### Table of volumes per atom for crystals that contain barium

What follows is a table of volumes per atom for 18 crystals that contain barium, computed with LAMMPS at the rigid-ion Morse level. The mean atomic mass listed here follows from the formula and is therefore independent of the calculations.

```
crystal,structure,mean atomic mass (u),volume per atom (Å³)
Ba2ZrO4,I4/mmm,61,17.0
BaSnO3,R-3c,61,14.0
Ba2ZrGeO6,Fm-3m,53,13.2
BaSrZrSnO6,P4/mmm,53,14.2
Ba3CaTi4O12,Im-3m,42,12.5
BaZrAl2O6,Imm2,38,11.0
BaSrTiSnO6,P4/mmm,49,13.1
BaSiO3,Amm2,43,13.4
Ba3SrSn2O8,Amm2,62,16.0
Ba2MgO3,P-3m1,58,16.3
Ba4Zr3TiO12,P4/mmm,53,14.3
Ba3SrZr4O12,Im-3m,53,14.7
Ba3ZrSn2O9,Cmmm,59,14.3
BaGeO3,P6_3/mmc,52,14.7
BaSr2Sn3O9,P-3m1,54,13.7
Ba3CaZr4O12,P-42m,50,14.6
BaO,rock salt,77,20.8
BaCaZr2O6,Cmmm,46,14.2
```

Across the table, crystals with a higher mean atomic mass tend to have a larger volume per atom as well, although the trend is not strict. An example that runs the other way is BaSnO3, whose mean atomic mass of 61 u is higher than the 52 u of BaGeO3, while its volume per atom, 14.0 Å³, is smaller than the 14.7 Å³ found for BaGeO3. In addition, the data set shows BaSr2Sn3O9 with a higher mean atomic mass than Ba3CaZr4O12 (54 u and 50 u, respectively), and BaSr2Sn3O9 still ends up with a smaller volume per atom, 13.7 Å³ as opposed to 14.6 Å³. The volume per atom is largest for BaO, with 20.8 Å³, and smallest for BaZrAl2O6, with 11.0 Å³.